### Band gap and effective electron mass for a set of crystals that contain selenium

For 6 crystals that contain selenium, the band gap and effective electron mass were calculated with PBE+D3, using CP2K. The values are collected below. Before these calculations, the structures had been relaxed with r2SCAN.

```
crystal,band gap (eV),electron mass (mₑ)
Ga2CdSe4 (I-4),1.5,0.142
Zn3SeS2 (R3),1.8,0.150
Mg3SeS2 (R3),3.0,0.229
Cd3SeS2 (R3),0.9,0.099
Cd4Te3Se (I-42m),0.6,0.054
Zn4Te3Se (I-42m),1.1,0.085
```

- No crystal here has a band gap above that of Mg3SeS2, which is 3.0 eV, and none has one below that of Cd4Te3Se, which is 0.6 eV.
- In most cases a crystal whose effective electron mass is larger than another's also has a band gap that is larger.
- One case against the tendency: Cd3SeS2 has an effective electron mass of 0.099 mₑ and Zn4Te3Se one of 0.085 mₑ, but the band gap of Cd3SeS2 (0.9 eV) is smaller than that of Zn4Te3Se (1.1 eV).
- Split by whether they contain cadmium, the crystals give mean band gaps of 1.0 eV (the 3 that do) and 2.0 eV (the rest).